# Films that contain platinum: density of states near the Fermi level and work function

Using SIESTA and AM05, I worked out the density of states near the Fermi level and work function of 13 films that contain platinum. The results are gathered in the table. I used crystal structures that had already been relaxed with PBE.

```
crystal	crystal structure	film	DOS within 0.2 eV of the Fermi level (states/eV per atom)	work function (eV)
SrPtSi(001)	P2_13	13.1 Å	0.43	2.861
Al6Cu4Ag2Pt3(001)	–	13 Å, Ag at the surface	0.31	3.311
Li2Ga4PtRh(10-10)	R-3m	3.8 Å	0.55	3.414
Al2Cu2Pt(001)	–	13 Å, Cu at the surface	0.29	3.529
Al6Ni2Cu4Pt3(001)	–	13 Å, Ni at the surface	0.31	3.915
Al6Co2Cu4Pt3(001)	–	13 Å, Co at the surface	0.66	3.927
Ti4PtSi3(001)	–	10 Å, Pt at the surface	0.94	3.953
GaIn5Pt3(100)	I-4m2	4.5 Å	0.65	4.086
Cu3AgPt(11-20)	R3m	5.5 Å	0.38	4.241
NiPtSiGe(100)	P2_1	9.7 Å	0.46	4.612
ScPt3(111)	Cu3Au type	9.2 Å	0.96	4.615
Fe5Ni4Pt(110)	Pmmm	8.4 Å	0.92	4.792
Fe2Ni2Pt(001)	–	13 Å, Pt at the surface	0.96	4.805
```

The work functions range from 2.861 eV for SrPtSi(001) up to 4.805 eV for Fe2Ni2Pt(001). The work function and the density of states near the Fermi level largely move in step: the larger the one, the higher the other, as a rule. The tendency does not hold for Al2Cu2Pt(001) compared with SrPtSi(001). Although the work function of Al2Cu2Pt(001) is larger (3.529 eV against 2.861 eV), its density of states near the Fermi level, 0.29 states/eV per atom, is lower than the 0.43 states/eV per atom of SrPtSi(001). A second exception involves Cu3AgPt(11-20) and Li2Ga4PtRh(10-10): Cu3AgPt(11-20) has the larger work function (4.241 eV against 3.414 eV), yet its density of states near the Fermi level of 0.38 states/eV per atom is lower than the 0.55 states/eV per atom of Li2Ga4PtRh(10-10). The 4 crystals that contain nickel average 4.531 eV in work function. The remaining ones average 3.771 eV.